**Work function and density of states near the Fermi level for a set of films with (111) faces that contain aluminium**

The following table covers 9 films with (111) faces that contain aluminium. The work function and density of states near the Fermi level given there were calculated in VASP with r2SCAN. The structures were not relaxed in these calculations but had been relaxed with PBEsol before.

| crystal | crystal structure | film | work function (eV) | DOS within 0.2 eV of the Fermi level (states/eV per atom) |
|---|---|---|---|---|
| HfAl3(111) | Cu3Au type | 11.7 Å | 4.446 | 0.3 |
| Al2Au3(111) | – | 12 Å, Al at the surface | 4.291 | 0.4 |
| Al2In4Au3(111) | – | 11 Å, Al at the surface | 4.356 | 0.4 |
| Al3Co(111) | Cu3Au type | 13.0 Å | 4.355 | 0.4 |
| ScAl3(111) | Cu3Au type | 11.8 Å | 4.362 | 0.4 |
| Ti2Al3Pt3(111) | – | 9 Å, Pt at the surface | 4.358 | 0.6 |
| LaCeAl6(111) | – | 10 Å, La at the surface | 3.148 | 0.9 |
| CeAl3(111) | – | 10 Å, Ce at the surface | 3.437 | 1.4 |
| Zr3Al(111) | Cu3Au type | 10.0 Å | 4.139 | 1.4 |

The work function and the density of states near the Fermi level tend to move in opposite directions: crystals with a larger work function mostly show a lower density of states near the Fermi level. For Ti2Al3Pt3(111) and Al2Au3(111) the tendency is reversed. The work function is 4.358 eV for Ti2Al3Pt3(111) and 4.291 eV for Al2Au3(111), while the density of states near the Fermi level is 0.6 states/eV per atom and 0.4 states/eV per atom, so that the density of states near the Fermi level of Ti2Al3Pt3(111) is higher despite its larger work function.